Films that contain selenium and their electron affinity, ionisation energy and band gap

The table lists the electron affinity, ionisation energy and band gap of 10 films that contain selenium. We calculate all values with HSE06 in VASP. We first relax all structures with PBE and then carry out the calculations on them.

<table>
<tr><th>crystal</th><th>crystal structure</th><th>film</th><th>electron affinity (eV)</th><th>ionisation energy (eV)</th><th>band gap (eV)</th></tr>
<tr><td>CdHgTeSe(11-20)</td><td>R3m</td><td>9.1 Å</td><td>4.2</td><td>5.795</td><td>1.642</td></tr>
<tr><td>Cd3TeSeS(11-20)</td><td>P3m1</td><td>8.8 Å</td><td>4.0</td><td>6.134</td><td>2.156</td></tr>
<tr><td>Ge3TeSeS(010)</td><td>Cm</td><td>8.0 Å</td><td>3.9</td><td>5.347</td><td>1.437</td></tr>
<tr><td>MgHg2Te2Se(100)</td><td>I-4m2</td><td>6.9 Å</td><td>4.2</td><td>5.687</td><td>1.522</td></tr>
<tr><td>Cd2TeSe(11-20)</td><td>P3m1</td><td>4.5 Å</td><td>3.3</td><td>6.268</td><td>2.948</td></tr>
<tr><td>BiSbSe3(100)</td><td>Pnma</td><td>5.8 Å</td><td>4.3</td><td>5.811</td><td>1.484</td></tr>
<tr><td>Pb3TeSeS(11-20)</td><td>P3m1</td><td>8.9 Å</td><td>3.4</td><td>5.182</td><td>1.752</td></tr>
<tr><td>Pb4SeS3(11-20)</td><td>R-3m</td><td>10.7 Å</td><td>4.1</td><td>4.797</td><td>0.714</td></tr>
<tr><td>ZnSe(110)</td><td>zinc blende</td><td>8.1 Å</td><td>3.5</td><td>6.382</td><td>2.897</td></tr>
<tr><td>CdPbTeSe(11-20)</td><td>R3m</td><td>8.7 Å</td><td>3.2</td><td>5.546</td><td>2.339</td></tr>
</table>

Most crystals follow one pattern here: the larger the band gap, the higher the ionisation energy. The trend breaks for Pb3TeSeS(11-20) and BiSbSe3(100). Although the band gap of Pb3TeSeS(11-20) is larger (1.752 eV, compared with 1.484 eV for BiSbSe3(100)), the ionisation energy of Pb3TeSeS(11-20) is lower (5.182 eV, compared with 5.811 eV).